**Minimum direct gaps across a set of crystals of three elements**

We calculated the minimum direct gaps of 19 crystals of three elements with r2SCAN, using the unnamed code. The results are shown in the table below. These calculations did not relax the structures themselves. The structures had already been relaxed with rVV10. The column with the mean atomic mass is different from the others, because it depends only on the formula and not on any calculation.

```
crystal,structure,minimum direct gap (eV),mean atomic mass (u)
Al2PN,P-6m2,0.22,24.7
InBN2,C2/m,0.25,38.4
SnSb2Te4,R-3m,0.27,124.7
GeBi2Te4,R3m,0.45,143.0
Bi4Te5Se,Cm,0.46,155.3
GeSnTe2,Pmn2_1,0.48,111.6
W2Te3Se,P3m1,0.52,138.2
B2PN,P-6m2,0.66,16.7
Sc2Ge2Te5,P-3m1,0.82,97.0
WMoTe4,Pmma,0.94,131.7
ZrSeS,Cm,1.01,67.4
GeSnSe2,Pmn2_1,1.02,87.3
Y2Ge2O5,P-3m1,1.14,44.8
Ge2BrN,Pmn2_1,1.27,59.8
Zr3Se2S4,P-3m1,1.28,62.2
Pb2SeS,Amm2,1.29,131.4
Sn3Se2S4,P-3m1,1.33,71.4
B2PN,C2/m,1.53,16.7
Ge3Sn5O8,Cm,1.85,58.7
```

The minimum direct gap and the mean atomic mass show no clear connection in these results.